# Crystals of the WC type: density of states near the Fermi level, mean nearest-neighbour distance and lattice parameter c

For 6 crystals of the WC type, we compute the density of states near the Fermi level, mean nearest-neighbour distance and lattice parameter c with RPBE, using Quantum ESPRESSO 7.5, and collect the results in the table below.

```
crystal	DOS within 0.2 eV of the Fermi level (states/eV per atom)	mean nearest-neighbour distance (Å)	c (Å)
WSi	0.3	2.5345	3.52
WC	0.1	2.2146	2.86
MoN	0.6	2.1929	2.86
WN	0.5	2.2120	2.92
WGe	0.3	2.6008	3.63
NbN	0.1	2.2433	2.89
```

We see a steady rise of the lattice parameter c along WC 2.86 Å, WSi 3.52 Å, WGe 3.63 Å, where each step swaps one element for the next heavier member of its group. The lattice parameter c and the mean nearest-neighbour distance mostly rise together: a larger lattice parameter c usually comes with a larger mean nearest-neighbour distance.

The trend breaks for WN and WC. Although the lattice parameter c of WN is larger (2.92 Å, compared with 2.86 Å for WC), the mean nearest-neighbour distance of WN is smaller (2.2120 Å, compared with 2.2146 Å). The 3 crystals that contain nitrogen have a mean lattice parameter c of 2.89 Å, while the others average 3.34 Å.